# Table of calculated defect formation energy, maximum shift of a host atom and outward shift of the neighbours: point defects in crystals that contain bromine

Calculations with MACE-MPA-0+D3(BJ) in MACE were carried out for 10 point defects in crystals that contain bromine. The resulting defect formation energy, maximum shift of a host atom and outward shift of the neighbours are summarized in the table.

```
crystal      crystal structure                                                                               defect  defect formation energy (eV)  max. shift of a host atom (Å)  mean outward shift of neighbours (Å)
KNaBr2F8                  I422                                                         Br vacancy, cell of 23 atoms                         4.052                          1.871                                 0.881
CdBr2                     R-3m                                                         Cd vacancy, cell of 35 atoms                        -0.434                          0.112                                 0.104
BeBr2                     Ibam                                                         Br vacancy, cell of 29 atoms                         1.290                          0.369                                 0.363
Bi2I5Br                     Cm                                     Br-on-I antisite (site 1 of 3), cell of 24 atoms                        -0.281                          0.089                                -0.017
KBr                  CsCl type                                                          K vacancy, cell of 31 atoms                         3.345                          0.169                                 0.090
Cs2Rb2BrCl3               Pmm2  Cs vacancy (site 2 of 2), +0.8% biaxial strain in the (100) plane, cell of 31 atoms                         3.450                          0.221                                -0.011
LiBiBr2Cl2                Cmmm                                                         Li vacancy, cell of 23 atoms                         3.695                          0.136                                 0.078
CsBr                    I4/mmm                Cs vacancy, −1.5% biaxial strain in the (001) plane, cell of 31 atoms                        -1.103                          0.127                                 0.117
AgSbBr4                   P2/m                                                         Ag vacancy, cell of 23 atoms                         0.266                          0.102                                 0.027
Nb2Br5Cl3                   Cm                                    Br-on-Cl antisite (site 2 of 3), cell of 30 atoms                         0.365                          0.032                                 0.021
```

The largest maximum shift of a host atom in the table is found for the Br vacancy in KNaBr2F8 (1.871 Å), and the smallest maximum shift of a host atom for the Br-on-Cl antisite in Nb2Br5Cl3 (0.032 Å). A broad positive relation between defect formation energy and maximum shift of a host atom is seen: the crystals with a higher defect formation energy mostly show a larger maximum shift of a host atom. Counter to the trend, the Br-on-Cl antisite in Nb2Br5Cl3 shows a maximum shift of a host atom of 0.032 Å, which is smaller than the 0.127 Å found for the Cs vacancy in CsBr, even though the Br-on-Cl antisite in Nb2Br5Cl3 has the higher defect formation energy (0.365 eV against -1.103 eV). All defects considered are neutral. Their energies are given for atoms exchanged with the pure elements.